Below you will find 9 crystals of space group Immm. Their Grüneisen parameter, linear thermal expansion coefficient at 300 K, minimum direct gap and longitudinal speed of sound were calculated with PBEsol, and VASP 6.6.1 was the program used.

\begin{tabular}{lrrrr}
\hline
crystal & Grüneisen parameter at 300 K & linear thermal expansion at 300 K (×10⁻⁶/K) & minimum direct gap (eV) & longitudinal speed of sound (km/s) \\
\hline
Ge3PbO8 & 1.641 & 8.69 & 0.40 & 6.4 \\
Li9BiSb2 & 1.553 & 33.09 & 0.70 & 4.1 \\
Ca5Se4S & 1.454 & 14.30 & 2.18 & 5.3 \\
RbO & 1.445 & 28.37 & 1.92 & 3.4 \\
Ba5Se4S & 1.419 & 13.42 & 1.93 & 3.8 \\
SiGe3O8 & 1.236 & 5.29 & 2.26 & 8.8 \\
HfGe3O8 & 0.981 & 4.42 & 1.61 & 7.3 \\
Hf3GeO8 & 0.867 & 3.55 & 2.24 & 6.4 \\
Hf3SnO8 & 0.671 & 2.68 & 2.66 & 6.3 \\
\hline
\end{tabular}

Next, compare linear thermal expansion coefficient at 300 K and longitudinal speed of sound. In this table, a larger linear thermal expansion coefficient at 300 K usually goes along with a lower longitudinal speed of sound. Exceptions do occur, such as SiGe3O8 compared with Hf3SnO8. With 5.29 ×10⁻⁶/K against 2.68 ×10⁻⁶/K, SiGe3O8 has the larger linear thermal expansion coefficient at 300 K, but its longitudinal speed of sound (8.8 km/s) is higher than that of Hf3SnO8 (6.3 km/s). The highest longitudinal speed of sound belongs to SiGe3O8, at 8.8 km/s. At the other end sits RbO, whose longitudinal speed of sound of 3.4 km/s is the lowest in the table. Of the crystals listed, 4 contain germanium. Their mean longitudinal speed of sound is 7.2 km/s, while the others have a mean of 4.6 km/s.